# Table of gap between filled and empty levels and maximum atomic spin moment for point defects in crystals that contain oxygen

Below are the gap between filled and empty levels and maximum atomic spin moment of 9 point defects in crystals that contain oxygen. All values were calculated with HSE06@PBE, using GPAW. Before these calculations, the structures were relaxed with PBE.

```
crystal   crystal structure                        defect  gap between filled and empty levels (eV)  max. spin moment of an atom (μB)
SiO2                     C2                       6.25% N                                     2.892                               0.3
Ta2O5                  Cmmm                         10% N                                     2.416                               0.2
NaAgN2O4                 Cm                       12.5% C                                     2.335                               0.2
YTaO4                  P2/c     N-doped, cell of 24 atoms                                     2.248                               0.2
ZrO2                 P2_1/c                       6.25% N                                     1.861                               0.2
ZrHfO4                P-4m2  Zr vacancy, cell of 23 atoms                                     1.550                               0.4
Al2O3                  R-3c    Si-doped, cell of 40 atoms                                     1.526                               0.4
HfO2                 P2_1/c                      12.5% Nb                                     1.462                               0.7
MgZnW2O8                 P2     F-doped, cell of 24 atoms                                     1.410                               0.6
```

The gap between filled and empty levels tends to fall as the maximum atomic spin moment rises. SiO2 with 6.25% N and N-doped YTaO4 run against this tendency. SiO2 with 6.25% N has the larger maximum atomic spin moment, 0.3 μB against 0.2 μB, but its gap between filled and empty levels, 2.892 eV, is larger than the 2.248 eV of N-doped YTaO4. Highest value of gap between filled and empty levels: SiO2 with 6.25% N, 2.892 eV. Lowest value: F-doped MgZnW2O8, 1.410 eV.